**Calculated formation energy and mean nearest-neighbour distance of crystals that contain zinc**

For 13 crystals that contain zinc we calculated the formation energy and mean nearest-neighbour distance with SevenNet-l3i5+D3(BJ) in SevenNet. The values are set out in the following table. Mean atomic mass is included for reference. It is set by the formula and is not a calculated quantity.

| crystal | mean atomic mass (u) | formation energy (eV/atom) | mean nearest-neighbour distance (Å) |
|---|---|---|---|
| Zn2AlAgS2O2 (Fmm2) | 45.2 | -1.17 | 2.04 |
| MgZnHgTe3 (C222_1) | 112.2 | -0.43 | 2.72 |
| Mg3ZnCd2Se3S3 (P31m) | 58.0 | -1.01 | 2.45 |
| ZnCdC2O6 (R-3) | 29.8 | -1.42 | 1.48 |
| ZnF2 (P6_222) | 34.5 | -2.16 | 1.92 |
| Zn2CdSn3O6 (Cm) | 57.9 | -1.22 | 2.10 |
| ZnCu2SnSeS3 (P1) | 60.8 | -0.48 | 2.32 |
| MgZn4CdTe6 (Cm) | 97.0 | -0.44 | 2.67 |
| ZnHg5S6 (Pm) | 105.1 | -0.31 | 2.48 |
| Mg3ZnO4 (Cmmm) | 25.3 | -2.47 | 2.10 |
| MgZn2O3 (Imm2) | 33.8 | -1.86 | 1.98 |
| TiZn2GeO6 (R3) | 34.7 | -1.99 | 1.91 |
| Zn2GeSnO6 (R3) | 41.8 | -1.58 | 1.95 |

A higher mean atomic mass tends to go with a larger mean nearest-neighbour distance, although not in every case. This does not hold for every pair. TiZn2GeO6 has the higher mean atomic mass (34.7 u against 25.3 u for Mg3ZnO4), yet its mean nearest-neighbour distance is smaller: 1.91 Å against 2.10 Å.